## Point defects in crystals that contain magnesium and their defect formation energy and maximum shift of a host atom

The following table contains calculated values: the defect formation energy and maximum shift of a host atom of 17 point defects in crystals that contain magnesium, obtained with SevenNet-0+D3(BJ) in SevenNet.

| crystal | crystal structure | defect | defect formation energy (eV) | max. shift of a host atom (Å) |
|---|---|---|---|---|
| Mg2TiGeO6 | R3 | Mg vacancy (site 2 of 2), cell of 39 atoms | 8.5 | 0.1 |
| KMgF3 | cubic perovskite | O interstitial, cell of 41 atoms | 3.2 | 1.2 |
| MgCl2 | CdI2 type | Mg vacancy, +1% biaxial strain in the (0001) plane, cell of 71 atoms | 5.8 | 0.2 |
| MgZn4Se4S | R3m | Se vacancy (site 1 of 4), cell of 29 atoms | 3.9 | 0.8 |
| MgAl2SiO6 | P-3m1 | Mg-on-Al antisite, cell of 40 atoms | 3.1 | 0.1 |
| MgGeN2 | P3m1 | O interstitial, +2% biaxial strain in the (0001) plane, cell of 37 atoms | -0.1 | 0.6 |
| MgZn5O6 | P3m1 | Mg-on-Zn antisite (site 5 of 5), cell of 36 atoms | -2.5 | 0.0 |
| Mg4HfTiO8 | P222_1 | Mg vacancy (site 2 of 3), cell of 27 atoms | 8.3 | 0.4 |
| MgCd3O4 | P-43m | H interstitial, cell of 33 atoms | -0.3 | 0.4 |
| MgZnSeS | P3m1 | Se vacancy (site 4 of 4), cell of 47 atoms | 3.8 | 1.1 |
| MgPbO2 | P4mm | O vacancy, cell of 31 atoms | 3.0 | 0.4 |
| Mg5ZnO6 | C2/m | O vacancy (next to 6 Mg), cell of 35 atoms | 7.7 | 0.0 |
| Mg3Zn2O5 | C2/m | Mg-on-Zn antisite, cell of 30 atoms | -2.9 | 0.0 |
| Mg3Cl5F | P3m1 | F vacancy, cell of 35 atoms | 4.9 | 0.3 |
| MgTe | wurtzite | Te vacancy, cell of 35 atoms | 1.6 | 0.8 |
| Mg3Zn4O7 | R3m | O vacancy (site 1 of 7), cell of 41 atoms | 5.0 | 0.2 |
| MgSn3O4 | P2_1/m | Sn vacancy (site 3 of 3), cell of 31 atoms | 0.9 | 0.3 |

Of the crystals listed, the Mg vacancy in Mg2TiGeO6 has the highest defect formation energy, 8.5 eV, and the Mg-on-Zn antisite in Mg3Zn2O5 the lowest, -2.9 eV. No clear connection between the maximum shift of a host atom and the defect formation energy can be seen among these crystals.

The defects are neutral, and their energies refer to atoms exchanged with the pure elements.